This table holds calculated band gap and formation energy for 8 crystals of four elements. The calculations used r2SCAN and were run in VASP. I did not calculate the mean atomic mass. It comes directly from the chemical formula.

```
crystal            mean atomic mass (u)  band gap (eV)  formation energy (eV/atom)
Nb2Ge2SnC (I-4m2)                  77.0          0.000                        0.22
In5AsP3N (Imm2)                    75.6          0.198                       -0.23
Cd3Hg2Se2S3 (R3m)                  99.3          0.187                       -0.55
GaInAg2O4 (P2/m)                   58.0          0.765                       -1.33
Hf3Ti2WN6 (C2/m)                   74.9          0.000                       -1.64
ZrSn2Pb3O9 (Cm)                    72.9          3.559                       -2.01
ZrHfPb2O6 (Amm2)                   78.0          3.116                       -2.81
CaTiAl2O6 (R32)                    23.8          2.492                       -3.20
```

Averaged over the 4 crystals that contain oxygen, the band gap is 2.483 eV. For the rest it is 0.096 eV. The band gap and the formation energy tend to move in opposite directions in this set.

In5AsP3N does not follow this: its band gap is larger than that of Hf3Ti2WN6 (0.198 eV against 0.000 eV), yet its formation energy is higher (-0.23 eV/atom against -1.64 eV/atom). The same kind of exception appears when I compare ZrSn2Pb3O9 with CaTiAl2O6. The band gap of ZrSn2Pb3O9 is 3.559 eV and that of CaTiAl2O6 is 2.492 eV, so ZrSn2Pb3O9 has the larger band gap. Even so, the formation energy of ZrSn2Pb3O9 (-2.01 eV/atom) is higher than that of CaTiAl2O6 (-3.20 eV/atom).